### Computed substitution energy, distance to the site's neighbours, change in volume per atom and gap between filled and empty levels for point defects in crystals that contain zinc

Calculated values of substitution energy, distance to the site's neighbours, change in volume per atom and gap between filled and empty levels for 6 point defects in crystals that contain zinc are collected in the table. All calculations used PBEsol and were run in VASP.

| crystal | crystal structure | defect | substitution energy (eV) | mean distance to neighbours (Å) | change in volume (%) | gap between filled and empty levels (eV) |
|---|---|---|---|---|---|---|
| LaZnAgAs2 | P3m1 | Pb-doped, cell of 30 atoms | 1.7 | 2.8669 | 2.9 | 0.000 |
| Mg2ZnO3 | I4/mmm | H-doped, cell of 30 atoms | 5.7 | 2.1490 | 1.5 | 0.000 |
| Zn2CdSeS2 | P3m1 | Li-doped, cell of 24 atoms | -0.7 | 2.4081 | -3.1 | 0.000 |
| Ba2ZnGe2O7 | P-42_1m | Sb-doped, cell of 24 atoms | 2.5 | 1.9823 | 1.7 | 0.328 |
| Mg3ZnO4 | C2/m | Au-doped, cell of 32 atoms | 4.8 | 2.2897 | 2.9 | 0.335 |
| Ba2ZnWO6 | Fm-3m | Mo-doped, cell of 40 atoms | 0.9 | 1.9229 | -0.2 | 2.573 |

Crystals with a larger gap between filled and empty levels tend to have a smaller distance to the site's neighbours. Au-doped Mg3ZnO4 is an exception: its gap between filled and empty levels is larger than that of H-doped Mg2ZnO3 (0.335 eV against 0.000 eV), yet its distance to the site's neighbours is larger (2.2897 Å against 2.1490 Å).

The defects are neutral, and their energies refer to atoms exchanged with the pure elements.